**The density of states near the Fermi level and work function of sheets that contain tellurium from calculation**

The table below lists the density of states near the Fermi level and work function of 8 sheets that contain tellurium, all calculated with LDA in GPAW. Before these calculations, the structures had been relaxed with another method, PBE+D3(BJ).

```
crystal             form  DOS within 0.2 eV of the Fermi level (states/eV per atom)  work function (eV)
IrTe2           3 layers                                                       0.68                 5.1
SiTe2           5 layers                                                       0.49                 5.0
ZrMoTe2Se2  single layer                                                       0.45                 5.0
VRhGe2Te6       2 layers                                                       0.51                 5.0
GaTlTeSe        2 layers                                                       0.12                 4.9
TaTe2           2 layers                                                       0.63                 4.7
MoTe2       single layer                                                       0.27                 4.7
FeTe            3 layers                                                       0.84                 4.4
```

The density of states near the Fermi level and the work function seem to vary independently in this set of crystals, with no clear pattern linking them.